**Results: formation energy and volume per atom of crystals that contain silicon**

This section reports the formation energy and volume per atom of 14 crystals that contain silicon. The values were calculated with GPAW 26.7.0, using revPBE. No calculation is involved in the mean atomic mass, which is determined by the formula.

```
crystal    structure  formation energy (eV/atom)  volume per atom (Å³)  mean atomic mass (u)
SiGeO4          Cmmm                       −1.85                   9.1                 27.45
Si3Ge3N8        R-3m                       −0.16                   9.5                 29.59
HfSiO4          Cmmm                       −2.64                  10.6                 45.10
CoSi       CsCl type                       −0.35                  11.1                 43.51
CoSi           P2_13                       −0.55                  11.1                 43.51
Ti6AlSiC4      P-6m2                       −0.83                  12.6                 32.53
Nb6AlSiC4      P-6m2                       −0.62                  13.4                 55.05
Zr6AlSiC4      P-6m2                       −0.86                  15.7                 54.20
TaSi2Ge2C       P3m1                        0.28                  18.8                 65.73
Si3Ge           P2/m                        0.03                  21.6                 39.22
Si5Ge3         P-43m                        0.03                  22.0                 44.79
Mg4SiGe       P4/mmm                       −0.21                  22.2                 32.99
SiGe7          P-43m                        0.02                  23.9                 67.06
SiGe2Sn        P-4m2                        0.08                  26.2                 73.01
```

Of the crystals listed, SiGe2Sn has the largest volume per atom, 26.2 Å³, and SiGeO4 has the smallest volume per atom, 9.1 Å³. A broad positive relation between volume per atom and formation energy is observed: a larger volume per atom mostly goes with a higher formation energy. A counterexample is Zr6AlSiC4, whose volume per atom (15.7 Å³) is larger than that of Si3Ge3N8 (9.5 Å³) but whose formation energy (−0.86 eV/atom) is lower than the value for Si3Ge3N8 (−0.16 eV/atom). The 8 crystals that contain germanium have a mean volume per atom of 19.2 Å³, against 12.4 Å³ for the rest.